Each row of the table below is one of 18 crystals of space group I4mm. The columns give the elastic constant C12, longitudinal speed of sound, Poisson's ratio and transverse speed of sound, which we calculated with MACE-MPA-0 in MACE.

| crystal | C12 (GPa) | longitudinal speed of sound (km/s) | Poisson's ratio | transverse speed of sound (km/s) |
|---|---|---|---|---|
| Ba3HfSnO7 | 62 | 5.36 | 0.27 | 3.0 |
| ZrHf3CN3 | 156 | 6.57 | 0.25 | 3.8 |
| NaLi2CuO2 | 22 | 5.69 | 0.29 | 3.1 |
| AlCoCu | 136 | 5.81 | 0.31 | 3.0 |
| HfTiNbN3 | 255 | 6.73 | 0.32 | 3.5 |
| InCu2Au2Sb | 60 | 3.11 | 0.39 | 1.3 |
| GdAl3Ni | 37 | 5.27 | 0.25 | 3.0 |
| SmCuBiO4 | 132 | 4.43 | 0.29 | 2.4 |
| HfTiMoN3 | 254 | 6.68 | 0.32 | 3.4 |
| Mn2CoNi2 | 79 | 5.90 | 0.30 | 3.2 |
| Ca4SbAs | 14 | 4.56 | 0.19 | 2.8 |
| CoNiCu | 76 | 5.58 | 0.30 | 3.0 |
| LiGdAl3 | 50 | 5.15 | 0.26 | 2.9 |
| HfNb2CN2 | 268 | 6.94 | 0.31 | 3.7 |
| ZrTaCu | 84 | 3.92 | 0.38 | 1.7 |
| NiCuRu | 132 | 5.48 | 0.31 | 2.9 |
| Co3IrRu | 91 | 5.71 | 0.28 | 3.2 |
| SmYCuO4 | 141 | 5.76 | 0.33 | 2.9 |

Next we compared the transverse speed of sound with the longitudinal speed of sound. Crystals with a higher transverse speed of sound mostly had a higher longitudinal speed of sound as well, though not in every case. Not all crystals followed this. Compared with SmYCuO4, Ba3HfSnO7 had a higher transverse speed of sound, 3.0 km/s against 2.9 km/s, and still a lower longitudinal speed of sound, 5.36 km/s against 5.76 km/s. The tendency did not hold for NaLi2CuO2 and AlCoCu either. Although NaLi2CuO2 had a higher transverse speed of sound (3.1 km/s, compared with 3.0 km/s for AlCoCu), its longitudinal speed of sound (5.69 km/s) was lower than that of AlCoCu (5.81 km/s). The 4 crystals that contain nitrogen had a mean transverse speed of sound of 3.6 km/s. For the other crystals the mean was 2.7 km/s. The highest transverse speed of sound in the table belonged to ZrHf3CN3, with 3.8 km/s, and the lowest to InCu2Au2Sb, with 1.3 km/s. Calculations like these did not tell us whether all of these crystals can actually be made. Some of them exist only on paper.